### Table of formation energy and volume per atom: crystals of 5 elements

For 16 crystals of 5 elements we have calculated the formation energy and volume per atom with PBEsol, and the runs were done in VASP. The results are tabulated below.

```
crystal,structure,formation energy (eV/atom),volume per atom (Å³)
ZrHfTiPdSi4,Pm,-0.70,15.70
Sc2NbVAl4Sb4,C222,-0.27,18.96
Al2GaIn5Sb2As6,Pm,-0.18,27.65
Ag2H6SeSO10,P1,-0.95,11.38
Al4B4Sb2AsP5,P1,-0.07,17.37
Na3MnPCO7,P2_1/m,-1.98,11.91
TaNbW6Si6Ge2,Fmm2,0.01,14.98
Sn4Pb2TeSe2S3,Cm,-0.44,26.46
AlGa3In2Sb3As3,P1,-0.16,27.50
Hf3Si2Ge2SnO16,Pmm2,-2.62,10.47
ZrHf3Ti2C3N3,P31m,-1.28,11.23
Mg4Si2GeSnN8,P1,-0.93,11.70
Mg2ZnCdSe2S2,Cm,-0.90,19.01
AlAgSiTe3Se,P1,-0.26,28.20
Zn3Cd3Te2Se3S,Cm,-0.53,26.41
ScAl2CNO,R-3m,-1.68,11.09
```

Where the volume per atom is larger, the formation energy is mostly higher as well, though not in every case. Sn4Pb2TeSe2S3 goes against this: its volume per atom is larger than that of TaNbW6Si6Ge2 (26.46 Å³ against 14.98 Å³), yet its formation energy is lower (-0.44 eV/atom against 0.01 eV/atom). For formation energy, the extremes are TaNbW6Si6Ge2 at 0.01 eV/atom and Hf3Si2Ge2SnO16 at -2.62 eV/atom, the former being the highest and the latter the lowest in the set. Of the crystals listed, 4 contain oxygen. Their mean formation energy is -1.81 eV/atom, whilst the others come to -0.48 eV/atom.